# Longitudinal speed of sound and shear modulus across crystals that contain nickel

Logged here are 8 crystals that contain nickel with their longitudinal speed of sound and shear modulus, computed at the PET-OMat-S level using UPET 0.3.1. These results do not establish that each crystal can be made. Some have only ever been proposed on paper.

| crystal | structure | longitudinal speed of sound (km/s) | shear modulus (GPa) |
|---|---|---|---|
| Ni3Sn2BiSb | Cm | 3.9 | 37 |
| LaNiCu4 | Cmmm | 4.4 | 37 |
| ZnCr4NiSe8 | F-43m | 4.4 | 28 |
| CoNi2RhRu | Cm | 5.7 | 104 |
| Co2NiCu | Pmm2 | 5.7 | 75 |
| Al8CoNi5Cu2 | Cmmm | 6.4 | 68 |
| AlNi | P4/mmm | 6.6 | 73 |
| MnCo2NiB2 | Cm | 6.8 | 108 |

The highest shear modulus in the table belongs to MnCo2NiB2 (108 GPa), and the lowest to ZnCr4NiSe8 (28 GPa). Longitudinal speed of sound and shear modulus broadly go together here: a higher longitudinal speed of sound usually comes with a higher shear modulus. It does not hold for AlNi against CoNi2RhRu: longitudinal speed of sound 6.6 km/s against 5.7 km/s, but shear modulus 73 GPa against 104 GPa, so the shear modulus of AlNi is lower. Mean shear modulus: 89 GPa for the 4 crystals that contain cobalt, 44 GPa for all the others.